Crystals of three elements: calculated formation energy and volume per atom

For 11 crystals of three elements we calculated the formation energy and volume per atom with PBEsol, using GPAW. The results are collected in the table below. Do not count the mean atomic mass among the computed results. It is fixed by the formula.

```
crystal                formation energy (eV/atom)  mean atomic mass (u)  volume per atom (Å³)
Tl3I2Br (P4/mmm)                            -0.77                   158                  33.4
GaTlSe2 (I4/mcm)                            -0.53                   108                  25.2
AlGa3Ru2 (C2)                               -0.51                    73                  13.9
Al6Co2Pt (Immm)                             -0.46                    53                  15.6
Ti2MnFe (P4/mmm)                            -0.39                    52                  12.6
NaHgSb (P6_3/mmc)                           -0.23                   115                  28.5
Al3InAs4 (I4/mmm)                           -0.16                    62                  19.4
In2SbAs (F-43m)                             -0.12                   107                  31.1
TiCuPt (half-Heusler)                       -0.09                   102                  15.9
Cu2AgAu (Pmm2)                               0.07                   108                  14.5
BaPbH6 (R-3m)                                0.12                    44                  13.1
```

The table shows a positive tendency between mean atomic mass and volume per atom. A higher mean atomic mass mostly comes with a larger volume per atom. A counterexample: Cu2AgAu (mean atomic mass 108 u, volume per atom 14.5 Å³) and Al3InAs4 (mean atomic mass 62 u, volume per atom 19.4 Å³). The mean atomic mass of Cu2AgAu is higher, yet its volume per atom is smaller.

The volume per atom spans a range from 12.6 Å³ for Ti2MnFe up to 33.4 Å³ for Tl3I2Br. In2SbAs and Cu2AgAu have nearly the same mean atomic mass (107 u and 108 u), but clearly different volume per atom: 31.1 Å³ against 14.5 Å³.